Lattice parameter a and density of crystals with the rutile structure

Calculated values of the lattice parameter a and density for 13 crystals with the rutile structure are collected in the table. The calculations used AM05 in SIESTA. One column is not a calculated result: the mean atomic mass, which is fixed by the formula.

```
crystal  a (Å)  mean atomic mass (u)  density (g/cm³)
SiO2      4.20                 20.03              4.2
GeO2      4.47                 34.88              6.0
MgH2      4.49                  8.77              1.4
TiO2      4.60                 26.62              4.2
SnO2      4.82                 50.24              6.6
ZrO2      4.86                 41.07              5.3
MnF2      4.88                 30.98              3.9
WO2       4.96                 71.95             10.9
FeF2      4.97                 31.28              4.3
FeCl2     5.83                 42.25              3.5
CaBr2     6.81                 66.63              3.3
PbBr2     7.10                122.34              5.2
SrBr2     7.10                 82.48              3.5
```

- A larger lattice parameter a mostly goes with a higher mean atomic mass in this table.
- FeF2 goes against this tendency. Its lattice parameter a is larger than that of SnO2 (4.97 Å against 4.82 Å), yet its mean atomic mass, 31.28 u, is lower than the 50.24 u of SnO2.
- The 3 crystals that contain bromine have a mean lattice parameter a of 7.00 Å. For the others, the mean is 4.81 Å.